# Volume per atom and formation energy computed for crystals of space group I4mm

The table below lists the volume per atom and formation energy of 9 crystals of space group I4mm, calculated with PET-OMAD-S in UPET.

| crystal | volume per atom (Å³) | formation energy (eV/atom) |
|---|---|---|
| Sn2Pb3Te4Se | 31.53 | -0.362 |
| LuScGaN3 | 11.29 | -1.210 |
| MoSiC | 11.65 | 0.293 |
| TaSiGe | 15.15 | -0.352 |
| MgCdSn2PbS5 | 22.24 | -0.662 |
| TaWMo | 16.14 | -0.123 |
| SnP | 21.58 | -0.066 |
| SrGa3Pt | 20.07 | -0.686 |
| CdSnPb3S5 | 24.29 | -0.517 |

Knowing the formation energy of a crystal in this table says little about its volume per atom. The formation energy is highest for MoSiC and lowest for LuScGaN3, at 0.293 eV/atom and -1.210 eV/atom respectively.